Calculated maximum atomic spin moment and density of states near the Fermi level of crystals that contain ruthenium

We calculated the maximum atomic spin moment and density of states near the Fermi level of 16 crystals that contain ruthenium with TPSS, using VASP 6.6.1, and collect the results here. Structure relaxation had been done separately, with PBEsol.

| crystal | max. spin moment of an atom (μB) | DOS within 0.2 eV of the Fermi level (states/eV per atom) |
|---|---|---|
| La2AlRuO6 (P4/mmm) | 0.0 | 0.37 |
| Co3RuSi4 (R3) | 0.3 | 0.48 |
| CoRuSiGe (Pmn2_1) | 0.5 | 0.51 |
| SrHfRu2O6 (Fm-3m) | 0.7 | 0.64 |
| CoRuBi2O6 (C2/m) | 1.0 | 0.30 |
| CoRu (R-3m) | 1.0 | 1.29 |
| CoRu5 (P-6m2) | 1.2 | 0.88 |
| SrRu2SnO6 (Fm-3m) | 1.2 | 0.36 |
| HfRuSn2O6 (C2/m) | 1.3 | 0.34 |
| HfRuPb2O6 (C2/m) | 1.4 | 0.29 |
| ZrRuPb2O6 (I4mm) | 1.4 | 0.27 |
| Sr2HfRuO6 (C2/m) | 1.4 | 0.26 |
| Ca2HfRuO6 (C2/m) | 1.4 | 0.30 |
| Co6NiRu (Pm) | 1.7 | 1.19 |
| Fe3RuSn4 (R3) | 1.7 | 0.76 |
| Fe3RuPb4 (R3) | 2.5 | 0.55 |

The density of states near the Fermi level spans from 0.26 states/eV per atom for Sr2HfRuO6 to 1.29 states/eV per atom for CoRu. We see no clear trend linking the maximum atomic spin moment to the density of states near the Fermi level in this set. If we split the table, the 9 crystals that contain oxygen come to a mean density of states near the Fermi level of 0.35 states/eV per atom, compared with 0.81 states/eV per atom for the remaining ones.